Computed with Stillinger-Weber (LAMMPS): surface energy and mean nearest-neighbour distance for 17 films that contain cadmium.

```
crystal          crystal structure    film  surface energy (J/m²)  mean nearest-neighbour distance (Å)
CdHg2Te3(010)                 Imm2   6.9 Å                   0.42                               2.7984
CdHg2Se2S(100)              Cmc2_1  12.8 Å                   0.55                               2.5660
CdTe(110)              zinc blende  14.0 Å                   0.55                               2.8173
Cd2TeSe(100)                Pmn2_1   8.9 Å                   0.66                               2.6677
Cd3TeSeS(010)                 Imm2   8.9 Å                   0.72                               2.6094
ZnCdTeSe(11-20)                R3m  15.3 Å                   0.75                               2.5468
Cd5Se4S(100)                  Imm2   8.7 Å                   0.80                               2.5828
Cd3SeS2(110)                Cmc2_1   6.3 Å                   0.86                               2.5440
Cd4HgS5(11-20)                 R3m   8.3 Å                   0.87                               2.5276
ZnCd2Se2S(100)               I-4m2  10.5 Å                   0.87                               2.4969
Cd6TeS5(100)                    C2   6.3 Å                   0.87                               2.5493
Zn4CdSe5(11-20)                R3m   8.2 Å                   0.89                               2.4673
Zn2CdSe3(010)                 Imm2  12.5 Å                   0.91                               2.4828
CdS(110)               zinc blende   6.2 Å                   0.92                               2.5266
ZnCd2SeS2(010)                Imm2  18.2 Å                   0.93                               2.4391
ZnCd2S3(100)                    C2  12.0 Å                   1.00                               2.4190
CdZnS2(11-20)                  R3m   9.9 Å                   1.01                               2.3866
```

The surface energy and the mean nearest-neighbour distance tend to move in opposite directions: higher surface energy, smaller mean nearest-neighbour distance. Compare Cd3TeSeS(010) and CdHg2Se2S(100): the surface energy of Cd3TeSeS(010) is higher (0.72 J/m² against 0.55 J/m²), while its mean nearest-neighbour distance is larger (2.6094 Å against 2.5660 Å).